For 8 films with (11-20) faces, the electron affinity, ionisation energy and band gap were calculated with PBE+D3(BJ) in Quantum ESPRESSO, and the table gathers the results. The atomic positions and cell shapes were taken from PBE relaxations done beforehand.

| crystal | crystal structure | film | electron affinity (eV) | ionisation energy (eV) | band gap (eV) |
|---|---|---|---|---|---|
| LiCl(11-20) | wurtzite | 9.8 Å | 1.7 | 7.6 | 5.86 |
| Na3BrCl2(11-20) | P-6m2 | 8.0 Å | 2.4 | 6.6 | 4.22 |
| RbClO3(11-20) | R3m | 12.1 Å | 1.1 | 6.3 | 5.22 |
| Al4AsP3(11-20) | R3m | 3.9 Å | 3.7 | 5.9 | 2.19 |
| CdTe(11-20) | wurtzite | 4.7 Å | 3.4 | 5.6 | 2.20 |
| MgSiN2(11-20) | R3m | 7.7 Å | 3.3 | 4.8 | 1.54 |
| CsLaNF(11-20) | R3m | 7.7 Å | 1.2 | 2.0 | 0.73 |
| CsRbO(11-20) | – | 8 Å, Rb at the surface | 1.5 | 1.8 | 0.37 |

At the top stands LiCl(11-20), whose band gap of 5.86 eV is the largest in the table. At the other end lies CsRbO(11-20), at 0.37 eV. Where the ionisation energy is higher, the band gap is usually larger too.

One pair that goes against it is Na3BrCl2(11-20) and RbClO3(11-20). Although Na3BrCl2(11-20) has the higher ionisation energy, 6.6 eV compared with 6.3 eV, its band gap of 4.22 eV is smaller than the 5.22 eV of RbClO3(11-20). Splitting the table helps: the 3 entries that contain chlorine average 5.10 eV in band gap, the remaining ones 1.41 eV.